The table holds 8 crystals that contain lithium. It lists their density and mean nearest-neighbour distance. VASP was used to compute these with LDA. Mean atomic mass is taken from the formula. It is not part of the computed results.

| crystal | density (g/cm³) | mean nearest-neighbour distance (Å) | mean atomic mass (u) |
|---|---|---|---|
| Li4HgRh2Si (R3m) | 7.36 | 2.445 | 57.78 |
| Li4SiGe3O10 (P1) | 3.38 | 1.731 | 24.10 |
| LiFeF3 (Cmc2_1) | 4.08 | 1.914 | 23.96 |
| LiAg3 (Fmmm) | 8.95 | 2.785 | 82.64 |
| LiAgAu2 (I-4m2) | 13.64 | 2.769 | 127.19 |
| Li2PdSb (F-43m) | 6.63 | 2.701 | 60.52 |
| Li2O3 (Pn-3m) | 2.52 | 1.878 | 12.38 |
| Li3OF (Pm-3m) | 1.99 | 1.947 | 11.16 |

LiAgAu2 has the highest density in the table, at 13.64 g/cm³. Li3OF has the lowest, at 1.99 g/cm³. The density mostly grows with the mean atomic mass. A few crystals may break this pattern. Li4SiGe3O10 and LiFeF3 go against this tendency. Li4SiGe3O10 has the higher mean atomic mass, 24.10 u against 23.96 u. Yet its density is lower, 3.38 g/cm³ against 4.08 g/cm³. The atoms of Li4SiGe3O10 are heavier than those of LiFeF3. Yet Li4SiGe3O10 is the less dense of the two. Its atoms take up more room, with 11.83 Å³ per atom against 9.75 Å³. Density is the mean atomic mass over the volume per atom. So the larger volume explains the result. The 3 crystals that contain oxygen have a mean density of 2.63 g/cm³. The remaining crystals average 8.13 g/cm³.